For 11 crystals that contain cobalt, the elastic constant C13, bulk modulus and minimum optical phonon frequency listed here were obtained from calculations with SevenNet-l3i5, carried out in SevenNet. The mean atomic mass given in the table is determined by the composition alone and does not derive from the calculations.

| crystal | structure | C13 (GPa) | bulk modulus (GPa) | mean atomic mass (u) | min. optical phonon at Γ (cm⁻¹) |
|---|---|---|---|---|---|
| Mn3Co2Ni | P4/mmm | 48.95 | 78.9 | 56.9 | 38.74 |
| BaCoNiAs2 | I-4m2 | 49.39 | 60.8 | 81.0 | 32.21 |
| Co6Cu | R-3m | 67.16 | 156.1 | 59.6 | 53.87 |
| Co2AuSn | P-6m2 | 93.26 | 129.8 | 108.4 | 89.83 |
| FeCoNi3Pd3 | P-4m2 | 108.67 | 128.4 | 76.3 | 77.45 |
| CoNiRuGe6 | P3m1 | 110.77 | 119.6 | 72.7 | 31.58 |
| MnCo4Ni3 | P-4m2 | 126.05 | 162.5 | 58.3 | 129.32 |
| Al4CoCu2Rh | P4/mmm | 133.59 | 153.9 | 49.6 | 18.30 |
| CoNi4Si10 | I4/mmm | 151.29 | 160.9 | 38.3 | 62.45 |
| CoNiRuSi6 | P3m1 | 158.59 | 165.7 | 43.0 | 79.91 |
| AlCoNiCu | I-4m2 | 173.47 | 195.8 | 52.0 | 180.74 |

- Of the crystals in the table, AlCoNiCu has the highest bulk modulus, at 195.8 GPa, and BaCoNiAs2 the lowest, at 60.8 GPa.
- The elastic constant C13 generally increases with the bulk modulus. Where the bulk modulus is higher, the elastic constant C13 is for the most part higher too.
- The tendency does not hold for Co6Cu and CoNiRuGe6. With a bulk modulus of 156.1 GPa, Co6Cu lies above CoNiRuGe6 at 119.6 GPa, yet the elastic constant C13 of Co6Cu is lower, with 67.16 GPa against 110.77 GPa.